Computed product of resistivity and mean free path, density and Drude plasma energy for a set of crystals of two elements

Calculations with PBEsol in VASP 6.6.1 gave the product of resistivity and mean free path, density and Drude plasma energy of 15 crystals of two elements, which the table reports.

```
crystal             resistivity × mean free path (×10⁻¹⁶ Ω m²)  density (g/cm³)  Drude plasma energy (eV)
MgSc3 (Imm2)                                            26.896            2.845                       1.9
Pt3Sn (Cu3Au type)                                      30.534           18.187                       2.4
K3Pb (Cu3Au type)                                       25.694            3.025                       2.6
InBi (P4/nmm)                                           28.040            9.179                       4.0
V3Cu2 (I4/mmm)                                           9.923            7.523                       4.1
MnAl (CsCl type)                                         7.843            5.497                       4.8
TiPt (Pmma)                                              8.306           13.365                       5.0
VIr3 (Cu3Au type)                                       10.386           19.048                       5.5
PdRu (C2/m)                                              6.060           12.374                       5.6
CoPd (WC type)                                           6.978           10.767                       6.3
CdPt (P4/mmm)                                           10.745           15.266                       7.2
Ta3W2 (I4/mmm)                                           6.233           18.046                       7.4
LiAg (P4/mmm)                                            9.457            6.357                       7.7
Cu3Au (I4/mmm)                                           8.024           12.533                       8.1
AsTe2 (CdI2 type)                                        7.171            6.754                       9.5
```

The density is highest for VIr3, at 19.048 g/cm³, and lowest for MgSc3, at 2.845 g/cm³. Within this table, knowing the density of a crystal does not indicate its Drude plasma energy. For the 3 crystals that contain platinum, the mean density is 15.606 g/cm³. The remaining entries average 9.496 g/cm³. A similar density does not imply a similar Drude plasma energy: Pt3Sn has 18.187 g/cm³ and 2.4 eV, Ta3W2 has 18.046 g/cm³ and 7.4 eV.